Calculation results for point defects in crystals that contain silicon, gap between filled and empty levels and defect formation energy

VASP was used with r2SCAN to calculate the gap between filled and empty levels and defect formation energy of 6 point defects in crystals that contain silicon. The table gives the results.

| crystal | crystal structure | defect | gap between filled and empty levels (eV) | defect formation energy (eV) |
|---|---|---|---|---|
| SiGe | zinc blende | Ge-on-Si antisite, cell of 32 atoms | 0.764 | 0.016 |
| Si7Ge | P-43m | Ge-on-Si antisite (next to 1 Ge and 3 Si), cell of 32 atoms | 0.598 | 0.022 |
| Si7Sn | P-43m | Si-on-Sn antisite, cell of 32 atoms | 0.555 | 0.026 |
| Si7Ge4Sn | Cm | Sn-on-Si antisite (site 1 of 7), cell of 24 atoms | 0.411 | 0.522 |
| Ru4Si3Ge | R3 | Ru vacancy (next to 1 Ge, 6 Ru and 6 Si), cell of 31 atoms | 0.000 | 1.602 |
| SiGe2 | P3m1 | Si vacancy (site 2 of 2), cell of 23 atoms | 0.000 | 2.637 |

Where the defect formation energy is higher, the gap between filled and empty levels is mostly smaller. The defects considered are neutral. Energies use the pure elements as the source and sink of atoms.